We calculate the formation energy, mean nearest-neighbour distance and density of 14 crystals that contain molybdenum. We use PBEsol and run the calculations in VASP 6.6.1. The table below shows the results. No calculation gives the mean atomic mass. We take it from the formula.

```
crystal     structure  formation energy (eV/atom)  mean nearest-neighbour distance (Å)  density (g/cm³)  mean atomic mass (u)
TiMoH              Cm                      -0.192                                 1.85            7.253                 48.27
MoSnO5         Pmn2_1                      -1.748                                 1.87            4.988                 42.09
MoSi4C5          P3m1                      -0.023                                 1.90            4.115                 26.83
AlMoC2          P-6m2                       0.196                                 2.01            5.359                 36.74
V5MoN6          P-6m2                      -1.268                                 2.06            6.963                 36.23
Sr3TiMoO7        I4mm                      -2.917                                 2.11            5.527                 43.22
K2HfMoO6       P4/mmm                      -2.495                                 2.12            5.759                 44.86
WMo2S9          P-3m1                      -0.027                                 2.31            3.695                 55.36
AlW3MoS8          R3m                      -0.833                                 2.32            6.848                 71.61
Mg2MoIN2        P-6m2                      -0.424                                 2.32            5.412                 49.91
IrRuMo2Si8       Cmmm                      -0.300                                 2.47            6.535                 59.16
Sr2NiMoS6       Fm-3m                      -0.905                                 2.48            4.355                 52.22
Ni3PtMo4       P4/mmm                      -0.090                                 2.62           11.784                 94.37
WMo          I4_1/amd                       0.000                                 2.72           14.945                139.90
```

As a rule, a larger mean nearest-neighbour distance comes with a higher mean atomic mass. The rule is a tendency, not a law. An exception is V5MoN6 against TiMoH: V5MoN6 has the larger mean nearest-neighbour distance of the two (2.06 Å against 1.85 Å), yet its mean atomic mass of 36.23 u is lower than that of TiMoH (48.27 u). The mean nearest-neighbour distance ranges from 1.85 Å for TiMoH to 2.72 Å for WMo.